## Films with (10-11) faces that contain iron: work function, maximum atomic spin moment and surface energy

For a first look at films with (10-11) faces that contain iron, the table shows the work function, maximum atomic spin moment and surface energy of 7 of them, as calculated with PBEsol in VASP.

| crystal | crystal structure | film | work function (eV) | max. spin moment of an atom (μB) | surface energy (J/m²) |
|---|---|---|---|---|---|
| FeNi2Pt2(10-11) | R-3m | 4.6 Å | 5.451 | 2.82 | 2.253 |
| Fe2O3(10-11) | R-3c | 7.8 Å | 5.230 | 2.59 | 1.651 |
| Fe2Ni(10-11) | CdI2 type | 7.9 Å | 4.969 | 2.78 | 2.426 |
| FeNi(10-11) | R-3m | 4.3 Å | 4.724 | 2.77 | 2.562 |
| Fe2Ni3(10-11) | R-3m | 8.5 Å | 4.659 | 2.83 | 2.739 |
| Fe3Ni2(10-11) | R-3m | 9.9 Å | 4.635 | 2.84 | 2.678 |
| AlGaFe3(10-11) | R-3m | 4.2 Å | 4.476 | 2.15 | 2.059 |

- Of all the crystals in the table, Fe3Ni2(10-11) has the largest maximum atomic spin moment, 2.84 μB, and AlGaFe3(10-11) has the smallest, 2.15 μB.
- There is a tendency here: a higher surface energy usually goes along with a larger maximum atomic spin moment.
- The trend is not followed by FeNi(10-11) and FeNi2Pt2(10-11). The surface energy of FeNi(10-11) is higher (2.562 J/m², against 2.253 J/m² for FeNi2Pt2(10-11)), while the maximum atomic spin moment of FeNi(10-11), at 2.77 μB, is smaller than the 2.82 μB of FeNi2Pt2(10-11).